For 11 sheets that contain sulfur, the energy above the bulk and mean nearest-neighbour distance were calculated with PET-OMAD-S+D3(BJ) using UPET. The results are collected in the following table.

| crystal | form | energy above the bulk (J/m²) | mean nearest-neighbour distance (Å) |
|---|---|---|---|
| Zn2In2S5 | 2 layers | 1.0 | 2.36 |
| MoS2 | 5 layers | 0.9 | 2.38 |
| WMo2S6 | 2 layers | 0.9 | 2.38 |
| WS2 | 5 layers | 1.0 | 2.39 |
| GaInS2 | 2 layers | 0.5 | 2.42 |
| WMoSe2S2 | single layer | 0.9 | 2.42 |
| W2TeS3 | single layer | 0.9 | 2.44 |
| CaBiS2F | 2 layers | 0.9 | 2.48 |
| HfS2 | 2 layers | 0.7 | 2.52 |
| Sb2S3 | 3 layers | 0.6 | 2.68 |
| BiSbS3 | single layer | 0.6 | 2.69 |

Crystals with a higher energy above the bulk tend to have a smaller mean nearest-neighbour distance, although the relation is not strict. The trend does not hold for all pairs. The energy above the bulk of HfS2 is higher than that of GaInS2 (0.7 J/m² against 0.5 J/m²), but its mean nearest-neighbour distance is larger (2.52 Å against 2.42 Å). The largest mean nearest-neighbour distance in the table belongs to BiSbS3 (2.69 Å), whereas the smallest mean nearest-neighbour distance is found for Zn2In2S5 (2.36 Å).